### A look at density and volume per atom in crystals of two elements

The table below lists the density and volume per atom of 7 crystals of two elements, all calculated with PBE+D2 in JDFTx 1.7.0.

```
crystal            density (g/cm³)  volume per atom (Å³)
MgB2 (P6/mmm)                  2.7                   9.4
RbBr (rock salt)               3.3                  41.6
InP (wurtzite)                 4.9                  24.9
SnS (Cmcm)                     5.3                  23.7
ZrC (rock salt)                6.6                  12.9
HgS (zinc blende)              7.7                  25.0
HgS (rock salt)                9.6                  20.1
```

In this table, density and volume per atom show no clear relation to each other. To get a density, divide the mean atomic mass (in u) by the volume per atom (in Å³), then multiply by 1.6605 for a value in g/cm³.